**Calculated net spin moment per atom and formation energy of crystals that contain hafnium**

Calculations with LDA in GPAW 26.7.0 supply the net spin moment per atom and formation energy of the 7 crystals that contain hafnium shown below.

```
crystal     structure  net moment per atom (μB)  formation energy (eV/atom)
CaHfCo5Ni5       Cmm2                     0.639                       -0.07
Hf2NbVO8         Cmm2                     0.167                       -3.30
Hf2TiNbO8        Cmm2                     0.071                       -3.47
HfNbV2O8         P2/m                     0.245                       -3.00
Hf2TiTaO8        Pmm2                     0.081                       -3.47
HfTi2CrN4        P2/m                     0.136                       -1.73
HfTi2VO8           P2                     0.078                       -3.27
```

The largest net spin moment per atom in the table belongs to CaHfCo5Ni5 (0.639 μB). The smallest is that of Hf2TiNbO8 (0.071 μB). The formation energy generally increases with the net spin moment per atom. Where the net spin moment per atom is larger, the formation energy is for the most part higher too. An exception is found in Hf2NbVO8 and HfTi2CrN4. The net spin moment per atom of Hf2NbVO8 is larger (0.167 μB against 0.136 μB), but its formation energy, at -3.30 eV/atom, is lower than that of HfTi2CrN4, at -1.73 eV/atom. The 4 crystals that contain titanium have a mean net spin moment per atom of 0.091 μB, while the remaining crystals have a mean of 0.350 μB.